Densities for crystals of space group Pm-3m

This page gathers densities for 9 crystals of space group Pm-3m. None of these numbers are measured. They come from PBEsol+D4 calculations run in VASP. The mean atomic mass does not come out of the calculations but follows from the chemical formula.

```
crystal   mean atomic mass (u)  density (g/cm³)
K                         39.1              0.9
Ga                        69.7              6.4
As                        74.9              6.5
Se                        79.0              6.2
Sr3SnO                    79.5              5.1
Ce3CoBr3                 102.7              6.4
Sb                       121.8              7.2
Hf                       178.5             12.6
Au                       197.0             17.1
```

The highest density in the table belongs to Au (17.1 g/cm³). The lowest density belongs to K (0.9 g/cm³). Crystals with a higher density tend to have a higher mean atomic mass as well, though not in every case. Not every pair follows this. For Ga the density is 6.4 g/cm³ and the mean atomic mass is 69.7 u. For Sr3SnO they are 5.1 g/cm³ and 79.5 u. So the higher density here comes with the lower mean atomic mass. Sr3SnO is less dense than Ga even though its atoms are heavier. The reason is that they take up more room: 26.11 Å³ per atom against 18.05 Å³.